### Crystals of two elements: calculated formation energy, density of states near the Fermi level and mean nearest-neighbour distance

Calculated values only: formation energy, density of states near the Fermi level and mean nearest-neighbour distance of 19 crystals of two elements, obtained with SIESTA 5.4.2 at the PBE level. No calculation lies behind the mean atomic mass. It is fixed by the composition in the formula.

| crystal | structure | formation energy (eV/atom) | DOS within 0.2 eV of the Fermi level (states/eV per atom) | mean atomic mass (u) | mean nearest-neighbour distance (Å) |
|---|---|---|---|---|---|
| SiC | NiAs type | 0.5370 | 0.1 | 20 | 2.05 |
| CuRu | P4/mmm | 0.4073 | 1.4 | 82 | 2.56 |
| NiMo5 | P-6m2 | 0.3396 | 1.2 | 90 | 2.69 |
| Si2C | C2/m | 0.2362 | 0.2 | 23 | 1.83 |
| Zn2Ag | I4/mcm | 0.1876 | 0.3 | 80 | 2.62 |
| AlSn3 | P-6m2 | 0.1576 | 0.5 | 96 | 3.13 |
| SnPb | R-3m | 0.0479 | 0.5 | 163 | 3.50 |
| W6Mo | Fmmm | 0.0033 | 0.5 | 171 | 2.76 |
| Ta2Nb | P-3m1 | -0.0027 | 1.3 | 152 | 2.85 |
| W2Mo3 | Fmmm | -0.0033 | 0.6 | 131 | 2.75 |
| Pd3Pt | Cu3Au type | -0.0159 | 1.9 | 129 | 2.78 |
| VW4 | Fmmm | -0.0464 | 0.5 | 157 | 2.70 |
| Nb3Os | Pm-3n | -0.2675 | 0.7 | 117 | 2.66 |
| GaSe | NiAs type | -0.3947 | 0.3 | 74 | 2.82 |
| InPd2 | P6_3/mmc | -0.4595 | 0.4 | 109 | 2.71 |
| Al4Ir3 | C2/m | -0.4673 | 0.4 | 98 | 2.54 |
| Pd2Si | P6_3/mmc | -0.4956 | 0.5 | 80 | 2.56 |
| AlNi | P4/mmm | -0.6694 | 0.4 | 43 | 2.51 |
| YPt | Pnma | -1.2715 | 0.6 | 142 | 2.89 |

Of all entries, SnPb has the largest mean nearest-neighbour distance (3.50 Å) and Si2C the smallest (1.83 Å). Crystals with a higher mean atomic mass mostly have a larger mean nearest-neighbour distance as well, though not in every case. Compare VW4 with AlSn3. The mean atomic mass of VW4 is 157 u, that of AlSn3 96 u, and yet the mean nearest-neighbour distance of VW4 (2.70 Å) is smaller than that of AlSn3 (3.13 Å).